**Calculated mean nearest-neighbour distance, formation energy and density of crystals of space group I-42m**

For 9 crystals of space group I-42m, the mean nearest-neighbour distance, formation energy and density were calculated with MACE-MPA-0, using MACE 0.3.16, and the results are collected in the following table.

| crystal | mean nearest-neighbour distance (Å) | formation energy (eV/atom) | density (g/cm³) |
|---|---|---|---|
| ZnCu2SiTe4 | 2.602 | -0.208 | 5.5 |
| ZrTiNb2O8 | 1.973 | -2.893 | 5.6 |
| W3P | 2.472 | -0.144 | 16.5 |
| ZnBe3O4 | 1.709 | -2.483 | 4.0 |
| ZnAu2GeS4 | 2.357 | -0.224 | 6.3 |
| Ge7Sn | 2.498 | 0.022 | 5.3 |
| AlGaCu2S4 | 2.303 | -0.692 | 3.8 |
| HfTi3O8 | 1.903 | -3.221 | 5.9 |
| BaSn2PbO6 | 2.219 | -1.936 | 7.9 |

- The density ranges from 3.8 g/cm³ for AlGaCu2S4 to 16.5 g/cm³ for W3P.
- The density and the mean nearest-neighbour distance show no discernible correlation here.
- ZnCu2SiTe4 and ZrTiNb2O8 have nearly the same density, 5.5 g/cm³ and 5.6 g/cm³, yet clearly different values of mean nearest-neighbour distance, 2.602 Å and 1.973 Å.